**The density and volume per atom of crystals of three elements**

For 8 crystals of three elements I calculated the density and volume per atom with r2SCAN, using GPAW 26.7.0, and the following table sets out the results. The mean atomic mass in the table is not a result of the calculations. It follows directly from the formula.

```json
[
  {"crystal": "ZnHg3Te4", "structure": "P-4m2", "mean atomic mass (u)": 147, "density (g/cm³)": 7.28, "volume per atom (Å³)": 33.56},
  {"crystal": "InIrBi", "structure": "half-Heusler", "mean atomic mass (u)": 172, "density (g/cm³)": 12.40, "volume per atom (Å³)": 23.04},
  {"crystal": "ZnAuAs", "structure": "half-Heusler", "mean atomic mass (u)": 112, "density (g/cm³)": 9.57, "volume per atom (Å³)": 19.50},
  {"crystal": "Ba2PbO4", "structure": "Pbam", "mean atomic mass (u)": 78, "density (g/cm³)": 7.19, "volume per atom (Å³)": 18.01},
  {"crystal": "KZn9Co2", "structure": "P6/mmm", "mean atomic mass (u)": 62, "density (g/cm³)": 5.95, "volume per atom (Å³)": 17.34},
  {"crystal": "HfWO5", "structure": "Pmc2_1", "mean atomic mass (u)": 63, "density (g/cm³)": 6.39, "volume per atom (Å³)": 16.41},
  {"crystal": "W3Si5Ge", "structure": "Fmm2", "mean atomic mass (u)": 85, "density (g/cm³)": 10.26, "volume per atom (Å³)": 13.74},
  {"crystal": "NbW3Si8", "structure": "Immm", "mean atomic mass (u)": 72, "density (g/cm³)": 8.75, "volume per atom (Å³)": 13.74}
]
```

As a rough rule, the higher the mean atomic mass, the higher the density, with some exceptions. I would point to ZnHg3Te4 and W3Si5Ge as a case that goes against this. Although ZnHg3Te4 has the higher mean atomic mass (147 u, compared with 85 u), its density (7.28 g/cm³) is lower than that of W3Si5Ge (10.26 g/cm³). For ZnHg3Te4 the mean atomic mass is larger than for W3Si5Ge, yet the density is lower. I attribute this to the larger volume per atom of ZnHg3Te4: 33.56 Å³, compared with 13.74 Å³. Of the crystals in the table, InIrBi has the highest density (12.40 g/cm³) and KZn9Co2 the lowest (5.95 g/cm³).